### Crystals that contain selenium: effective hole mass and band gap

Calculations with rev-vdW-DF2 in CP2K gave effective hole mass and band gap for 12 crystals that contain selenium. The results are listed below. The crystal structures were relaxed beforehand with r2SCAN, a different method. No calculation is needed for the mean atomic mass. The formula gives it.

```
crystal        structure  hole mass (mₑ)  mean atomic mass (u)  band gap (eV)
TaCu3SeS3            R3m             0.7                    68           1.82
MgZnSeS             P3m1             0.4                    50           1.77
TaCu3Se2S2          Cmm2             0.6                    74           1.71
TaCu3Se3S            R3m             0.6                    80           1.64
TaCu3Se4           P-43m             0.6                    86           1.61
ZnSiPbSe4            I-4             0.7                    88           0.98
Zn6Cd6TeSe2S9       P31m             0.3                    68           0.84
ZnGePbSe4            I-4             0.8                    94           0.61
ZnSnPbSe4            I-4             1.2                   101           0.60
Zn6Cd6Te2SeS9       P31m             0.3                    70           0.56
Ge3Sn2Te4Se          R3m             0.4                   104           0.44
Zn3Te2Se            P3m1             0.2                    88           0.42
```

- Where the band gap is larger, the mean atomic mass is mostly lower.
- ZnSiPbSe4 does not follow this. Its band gap is larger than that of Zn6Cd6Te2SeS9, 0.98 eV against 0.56 eV. Yet its mean atomic mass is higher: 88 u against 70 u.
- Series with one element moving down a group: ZnSiPbSe4 0.98 eV, ZnGePbSe4 0.61 eV, ZnSnPbSe4 0.60 eV. The band gap falls at each step.